This table brings together 15 point defects in crystals that contain gallium and their defect formation energy and density of states near the Fermi level. The numbers come from PBE calculations run in SIESTA 5.4.2.

```
crystal    crystal structure                                                                     defect  defect formation energy (eV)  DOS within 0.4 eV of the Fermi level (states/eV per atom)
Al2GaAs2N               Imm2                                        Al-on-Ga antisite, cell of 30 atoms                        -0.860                                                       0.04
GaInAsN                  R3m                                        As-on-In antisite, cell of 28 atoms                         1.991                                                       0.09
AlGaAsN                 P3m1                                               As vacancy, cell of 35 atoms                        -0.137                                                       0.12
Ga2AsN                   R3m                                          Cu interstitial, cell of 29 atoms                         1.534                                                       0.16
Ga2PN                    R3m                                         Ga-on-P antisite, cell of 28 atoms                         2.192                                                       0.16
GaBi             zinc blende                                        Bi-on-Ga antisite, cell of 32 atoms                         1.042                                                       0.18
Ga3Sb2As                P3m1                          Ga-on-Sb antisite (site 1 of 2), cell of 24 atoms                         0.932                                                       0.20
AlGa5P2N4               P3m1                                 Ga vacancy (site 2 of 5), cell of 35 atoms                         3.859                                                       0.20
AlGaSbP                  R3m                                         Al-on-P antisite, cell of 28 atoms                         2.022                                                       0.21
LiGa3                   R-3m  H interstitial, −1.6% biaxial strain in the (111) plane, cell of 37 atoms                         0.687                                                       0.33
HfGa2Ag               P4/mmm                                        Hf-on-Ag antisite, cell of 32 atoms                         0.094                                                       0.38
GaIn6Sb                P-6m2                                           H interstitial, cell of 25 atoms                         0.437                                                       0.46
TiGa5Co               P4/mmm                                          Ga interstitial, cell of 29 atoms                         2.401                                                       0.52
MnGaCo2              Heusler                                        Mn-on-Ga antisite, cell of 32 atoms                         0.730                                                       0.69
Ti6GaBSb                 P-6                                Ti vacancy (14-fold site), cell of 26 atoms                         3.509                                                       0.97
```

The density of states near the Fermi level ranges from 0.04 states/eV per atom for the Al-on-Ga antisite in Al2GaAs2N up to 0.97 states/eV per atom for the Ti vacancy in Ti6GaBSb. We looked for a connection between the defect formation energy and the density of states near the Fermi level in these data, but there is no clear one. If we split the table, the 6 crystals that contain nitrogen come to a mean density of states near the Fermi level of 0.13 states/eV per atom, against 0.44 states/eV per atom for all others.

The defect energies are for neutral defects, with atoms exchanged with the pure elements.